For 18 crystals of space group R-3m that contain carbon, the Fermi velocity and density of states near the Fermi level were calculated with PBE using CP2K. The values are given below. All structures were relaxed with PBEsol before these calculations were carried out. The mean atomic mass in the table is not a result of the calculations but follows directly from the formula.

```
crystal,mean atomic mass (u),mean Fermi velocity (×10⁵ m/s),DOS within 0.2 eV of the Fermi level (states/eV per atom)
HfTaC2,95.87,7.672,0.27
TaWC2,97.20,7.587,0.37
Hf2CO,96.25,7.260,0.26
HfNbC2,73.85,6.512,0.31
ZrNbC2,52.04,6.402,0.31
TiNbC2,41.20,6.234,0.31
Ti2CN,30.44,6.138,0.32
TiWC2,63.93,6.100,0.31
TaMoC2,75.23,5.911,0.43
Hf2BC,94.95,5.878,0.39
HfMoC2,74.62,5.235,0.31
TaVC2,63.98,5.023,0.39
TaCrC2,64.24,4.449,0.42
Hf2HC,92.50,4.247,0.50
TiVC2,30.71,4.153,0.41
Zr2SeC,68.36,3.650,0.29
V2SiC,35.49,2.879,0.96
TiCrC2,30.97,2.804,0.49
```

- Fermi velocity and density of states near the Fermi level run roughly against each other: the crystals with a higher Fermi velocity mostly have a lower density of states near the Fermi level.
- A counterexample is given by TaWC2 and Zr2SeC. Although TaWC2 has the higher Fermi velocity (7.587 ×10⁵ m/s against 3.650 ×10⁵ m/s), a higher density of states near the Fermi level is obtained for it (0.37 states/eV per atom against 0.29 states/eV per atom).
- The highest Fermi velocity in the table is found for HfTaC2 (7.672 ×10⁵ m/s), and the lowest Fermi velocity for TiCrC2 (2.804 ×10⁵ m/s).
- A steady increase in Fermi velocity is seen when one element is replaced by the next one down its group: TaCrC2 4.449 ×10⁵ m/s, TaMoC2 5.911 ×10⁵ m/s, TaWC2 7.587 ×10⁵ m/s.